Below are 6 crystals of space group Pnma. The densities of states near the Fermi level shown for them are SCAN results from VASP. The geometries were fixed in advance. They had been relaxed with PBEsol. The mean atomic mass is the exception among the columns. It follows from the formula alone.

```
crystal  mean atomic mass (u)  DOS within 0.2 eV of the Fermi level (states/eV per atom)
YPt                    141.99                                                      0.546
PtSi                   111.58                                                      0.221
HfSi                   103.29                                                      0.207
PdSi                    67.25                                                      0.260
TiSi                    37.98                                                      0.268
NiB                     34.75                                                      0.364
```

Does the density of states near the Fermi level follow the mean atomic mass? In this table, not in any clear way. YPt has the highest density of states near the Fermi level here, 0.546 states/eV per atom. HfSi has the lowest, 0.207 states/eV per atom.